Listed below are 9 films that contain gallium together with their electron affinity and mean nearest-neighbour distance. The values come from PBEsol calculations performed in VASP.

```json
[
  {"crystal": "GaIn4AsP4(010)", "crystal structure": "Cm", "film": "4.1 Å", "electron affinity (eV)": 3.722, "mean nearest-neighbour distance (Å)": 2.427},
  {"crystal": "GaIn2Sb3(100)", "crystal structure": "I-4m2", "film": "4.5 Å", "electron affinity (eV)": 4.046, "mean nearest-neighbour distance (Å)": 2.710},
  {"crystal": "Ga3AsP2(11-20)", "crystal structure": "P3m1", "film": "7.8 Å", "electron affinity (eV)": 4.176, "mean nearest-neighbour distance (Å)": 2.349},
  {"crystal": "GaAgSe2(110)", "crystal structure": "I-42d", "film": "6.3 Å", "electron affinity (eV)": 4.384, "mean nearest-neighbour distance (Å)": 2.412},
  {"crystal": "Al2GaP3(100)", "crystal structure": "Imm2", "film": "7.7 Å", "electron affinity (eV)": 4.402, "mean nearest-neighbour distance (Å)": 2.333},
  {"crystal": "GaIn2Sb2As(11-20)", "crystal structure": "P3m1", "film": "6.6 Å", "electron affinity (eV)": 4.565, "mean nearest-neighbour distance (Å)": 2.645},
  {"crystal": "GaInN2(11-20)", "crystal structure": "P3m1", "film": "5.0 Å", "electron affinity (eV)": 4.727, "mean nearest-neighbour distance (Å)": 1.939},
  {"crystal": "V4GaS8(001)", "crystal structure": "F-43m", "film": "4.8 Å", "electron affinity (eV)": 5.199, "mean nearest-neighbour distance (Å)": 2.267},
  {"crystal": "AlGaS3(100)", "crystal structure": "C2/m", "film": "7.6 Å", "electron affinity (eV)": 5.462, "mean nearest-neighbour distance (Å)": 2.278}
]
```

Crystals with a larger mean nearest-neighbour distance tend to have a smaller electron affinity, although the trend is not without exceptions. A case that does not fit is the comparison of GaIn2Sb2As(11-20) (mean nearest-neighbour distance 2.645 Å, electron affinity 4.565 eV) with Ga3AsP2(11-20) (mean nearest-neighbour distance 2.349 Å, electron affinity 4.176 eV), where the larger mean nearest-neighbour distance is accompanied by a larger electron affinity. Splitting the table by whether the crystals contain phosphorus gives mean electron affinities of 4.100 eV for those 3 and 4.731 eV for the rest. The electron affinity is largest for AlGaS3(100) and smallest for GaIn4AsP4(010), with values of 5.462 eV and 3.722 eV respectively.